Below are 14 crystals that contain molybdenum. Their density of states near the Fermi level, volume per atom and formation energy were computed at the r2SCAN+rVV10 level with VASP 6.6.1. One column is not a calculated result. The mean atomic mass follows from the formula of each crystal.

```
crystal    structure  mean atomic mass (u)  DOS within 0.2 eV of the Fermi level (states/eV per atom)  volume per atom (Å³)  formation energy (eV/atom)
CrMoN2          Pmm2                 43.99                                                      0.625                  9.06                       −0.51
TiMoN2         P-3m1                 42.96                                                      0.318                  9.78                       −1.21
WMoN2           Pmm2                 76.95                                                      0.507                 10.15                       −0.40
ZrMoN2         P-3m1                 53.80                                                      0.343                 11.04                       −1.06
TaMoN         P4/nmm                 96.97                                                      0.250                 12.33                       −0.94
PtMo3          Pm-3n                120.73                                                      1.024                 15.45                       −0.10
NbVMo2        P4/mmm                 83.94                                                      0.661                 15.56                       −0.07
TiMo2         I4/mmm                 79.92                                                      0.762                 15.66                       −0.15
AgMo       CsCl type                101.91                                                      1.262                 16.27                        1.04
MoSnSeS3          Pm                 64.97                                                      0.313                 21.96                       −0.43
TiMoTe2S2      P-6m2                 77.19                                                      0.515                 22.10                       −0.73
ZrMoTeSe3       P3m1                 91.95                                                      0.338                 24.13                       −0.84
PtMoTe4         C2/m                133.57                                                      0.448                 25.95                       −0.17
ZrMoTe4        P-6m2                116.26                                                      0.211                 28.37                       −0.56
```

There is a general trend between the density of states near the Fermi level and the formation energy. It is not strict, but a higher density of states near the Fermi level mostly means a higher formation energy. An exception to the trend: ZrMoN2 has a higher density of states near the Fermi level than ZrMoTe4 (0.343 states/eV per atom against 0.211 states/eV per atom), but a lower formation energy (−1.06 eV/atom against −0.56 eV/atom).